## Crystals of space group Pm that contain nitrogen, calculated lattice parameter c, band gap and mean nearest-neighbour distance

The table lists 6 crystals of space group Pm that contain nitrogen with their lattice parameter c, band gap and mean nearest-neighbour distance, calculated with HSE06 in VASP.

```
crystal,c (Å),band gap (eV),mean nearest-neighbour distance (Å)
SiC3N4,5.773,2.64,1.484
Si3CN4,6.702,1.94,1.629
Si5SnN8,7.843,4.65,1.745
SiGe5N8,7.956,4.23,1.800
Si3Sn3N8,8.250,3.03,1.808
SiSn5N8,8.634,1.89,1.940
```

The largest lattice parameter c in the table is found for SiSn5N8 (8.634 Å), the smallest for SiC3N4 (5.773 Å). Sorted by the mean nearest-neighbour distance, the crystals stand in exactly the same order as sorted by the lattice parameter c.